The following table contains calculated work function and density of states near the Fermi level for 12 films with (001) faces. The calculations used r2SCAN+rVV10 as implemented in VASP. These calculations used structures relaxed in advance with PBEsol.

```
crystal          crystal structure                     film  work function (eV)  DOS within 0.2 eV of the Fermi level (states/eV per atom)
FeRu(001)                    Fd-3m                    3.7 Å                4.69                                                       1.18
PdSbSe(001)                  P2_13                   12.6 Å                4.87                                                       0.30
VNi2(001)                     Immm                   11.3 Å                5.01                                                       1.16
NiSi(001)                    P2_13                    8.9 Å                4.87                                                       0.28
Pd3B(001)                     Pnma                   12.1 Å                4.99                                                       0.37
Ti3Nb2N5(001)                 Immm                    7.6 Å                3.39                                                       0.47
Pt4Si2GePb(001)                  –   7 Å, Pb at the surface                4.44                                                       0.36
Ag2Pt4Mo3(001)                   –  12 Å, Ag at the surface                4.69                                                       0.69
Al2Cu(001)                    P2/m                   13.1 Å                4.31                                                       0.34
LaMnSi2(001)                  Cmcm                    6.0 Å                3.56                                                       0.35
Pt4Si2GeSn(001)                  –   7 Å, Sn at the surface                4.78                                                       0.33
GaPd2(001)                    Pnma                    3.9 Å                4.65                                                       0.54
```

The highest and lowest values of the density of states near the Fermi level are those of FeRu(001) (1.18 states/eV per atom) and NiSi(001) (0.28 states/eV per atom). For these crystals, the work function and the density of states near the Fermi level appear unrelated. Averaged over the 4 crystals that contain silicon, the density of states near the Fermi level is 0.33 states/eV per atom. Over the other crystals it is 0.63 states/eV per atom. FeRu(001) and GaPd2(001) have nearly the same work function (4.69 eV and 4.65 eV) but clearly different values of density of states near the Fermi level (1.18 states/eV per atom and 0.54 states/eV per atom).